Computed density of states near the Fermi level and work function for films that contain cadmium

For 19 films that contain cadmium, density of states near the Fermi level and work function were calculated with PBE, using GPAW. The results are tabulated below.

```
crystal	crystal structure	film	DOS within 0.2 eV of the Fermi level (states/eV per atom)	work function (eV)
Hf2Cd(001)	I4/mmm	13.7 Å	1.18	4.2
YCd2(11-20)	P6/mmm	12.4 Å	0.98	4.0
Ti4GaCdSi2(010)	–	10 Å, Cd at the surface	0.89	4.2
Mn2Cd3(001)	–	11 Å, Mn at the surface	0.80	3.7
Nb2Zn3Cd3(111)	–	9 Å, Cd at the surface	0.71	4.3
Sc3Cd2Ag5(110)	–	12 Å, Cd at the surface	0.70	4.0
CdRh2Pb3(110)	Fmm2	7.5 Å	0.68	4.0
Cd2Pb3(0001)	–	15 Å, Cd at the surface	0.66	4.1
LiCdFe2As2(100)	–	8 Å, Cd at the surface	0.66	4.4
Al2Cd(100)	I4/mmm	6.1 Å	0.47	4.3
Zn2Cd3(001)	–	11 Å, Zn at the surface	0.45	4.2
MgCd(110)	Pmma	6.9 Å	0.42	3.9
Mg5Cd(10-11)	–	11 Å, Cd at the surface	0.42	3.8
InCd2Te3(001)	–	9 Å, Cd at the surface	0.40	4.5
Li6Ga2InCd(11-20)	–	9 Å, Cd at the surface	0.37	3.7
AlGaCd(001)	–	9 Å, Cd at the surface	0.36	3.8
CdAg2Au3(11-20)	–	9 Å, Cd at the surface	0.33	4.2
Cd2AgAu(111)	–	7 Å, Cd at the surface	0.32	4.2
CdHg(010)	–	11 Å, Cd at the surface	0.32	3.9
```

Density of states near the Fermi level and work function show no clear relation in this table.